# Crystals of three elements: calculated maximum atomic spin moments

We report the maximum atomic spin moments of 15 crystals of three elements, calculated at the HSEsol level with the unnamed code. All structures had been optimised with PBE before the present calculations. Unlike the other columns, the mean atomic mass is determined by the formula and not by calculation.

| crystal | structure | mean atomic mass (u) | max. spin moment of an atom (μB) |
|---|---|---|---|
| Mn2AlO4 | I4_1/amd | 28.69 | 3.90 |
| VCrO3 | R3c | 30.19 | 2.39 |
| MnNi6O8 | Fm-3m | 35.67 | 2.67 |
| Ti3WO8 | Cmmm | 37.95 | 0.41 |
| NbMoO5 | Amm2 | 38.41 | 0.38 |
| Zn2NiO3 | P-3m1 | 39.57 | 1.70 |
| Co2RuO4 | Imma | 40.42 | 2.46 |
| MnPtF6 | R-3 | 45.50 | 4.12 |
| TiTaO4 | P2_1/c | 48.80 | 0.67 |
| VWO4 | P-42_1m | 49.80 | 1.11 |
| Mn2BrN | R-3m | 50.95 | 3.84 |
| MoSn3S8 | R-3m | 59.05 | 1.29 |
| Mn3SnC | R-3m | 59.11 | 3.06 |
| Cs3CeF6 | Fm-3m | 65.28 | 0.93 |
| SrEuO2 | P2/m | 67.89 | 6.75 |

The maximum atomic spin moment is largest for SrEuO2, at 6.75 μB, and smallest for NbMoO5, at 0.38 μB. Comparison of the mean atomic mass with the maximum atomic spin moment reveals no consistent trend across these crystals. The mean maximum atomic spin moment is 3.52 μB for the 5 crystals that contain manganese and 1.81 μB for all others.